# Crystals of space group P6/mmm that contain boron, with calculated volumes per atom

The volumes per atom listed here for 11 crystals of space group P6/mmm that contain boron are calculated values. We obtained them with PBEsol in VASP 6.6.1. The mean atomic mass is included for reference. It follows from the formula and involves no calculation of the crystal.

```
crystal  mean atomic mass (u)  volume per atom (Å³)
LaPt3B                  147.0                16.402
NdIr3B2                 123.8                13.297
LuRu3B2                  83.3                12.674
YCo3NiB                  55.9                11.725
ZrCr3B2                  44.8                11.148
ErCo3B2                  60.9                10.401
LuCo3B2                  62.2                10.286
ScHf3B8                  55.6                 9.740
Mg2AlB6                  15.6                 9.076
TiB2                     23.2                 8.383
CrB2                     24.5                 7.358
```

As a rule, the volume per atom is larger where the mean atomic mass is higher. This is a tendency, not a strict law. LuCo3B2 and YCo3NiB are an example where the tendency fails: the mean atomic mass of LuCo3B2 is higher (62.2 u against 55.9 u), and still its volume per atom, 10.286 Å³, is smaller than the 11.725 Å³ found for YCo3NiB. Of the crystals listed, LaPt3B has the largest volume per atom (16.402 Å³) and CrB2 the smallest (7.358 Å³).